Calculations with the unnamed plane-wave code at the PBEsol level furnish the defect formation energy and maximum gap near the Fermi level of the 11 zinc interstitials collected in the following table.

```
crystal      crystal structure                                                                      defect  defect formation energy (eV)  max. gap near the Fermi level (eV)
Zn2SeS                    P3m1                                           Zn interstitial, cell of 37 atoms                         2.638                                 0.8
ScZnAlO4                   R3m                                           Zn interstitial, cell of 29 atoms                         4.792                                 2.0
CaZnO2                    P3m1                                           Zn interstitial, cell of 37 atoms                         0.482                                 1.2
MgZnCdO3                    Cm                                           Zn interstitial, cell of 37 atoms                         2.421                                 0.6
Mg2ZnCdO4                 P3m1                                           Zn interstitial, cell of 33 atoms                         1.981                                 0.5
Zn5Cd5Te8S2                 Cm                                           Zn interstitial, cell of 41 atoms                         1.234                                 0.7
Zn5Be2Se3S4                R3m                                           Zn interstitial, cell of 57 atoms                         3.546                                 0.6
ZnCd3S4                  P-42m  Zn interstitial, −0.5% biaxial strain in the (001) plane, cell of 33 atoms                         2.148                                 0.9
ZnS                     P6_3mc                                           Zn interstitial, cell of 33 atoms                         3.100                                 0.9
MgZnSe2                    R3m                                           Zn interstitial, cell of 29 atoms                         2.381                                 0.9
MgZnSn2O6                   R3                                           Zn interstitial, cell of 41 atoms                         2.988                                 1.2
```

The defect formation energy ranges from 0.482 eV for the Zn interstitial in CaZnO2 to 4.792 eV for the Zn interstitial in ScZnAlO4. One looks in vain here for a systematic link between the defect formation energy and the maximum gap near the Fermi level. Each defect is treated as neutral, with its energy referred to the pure elements as the source or sink of atoms.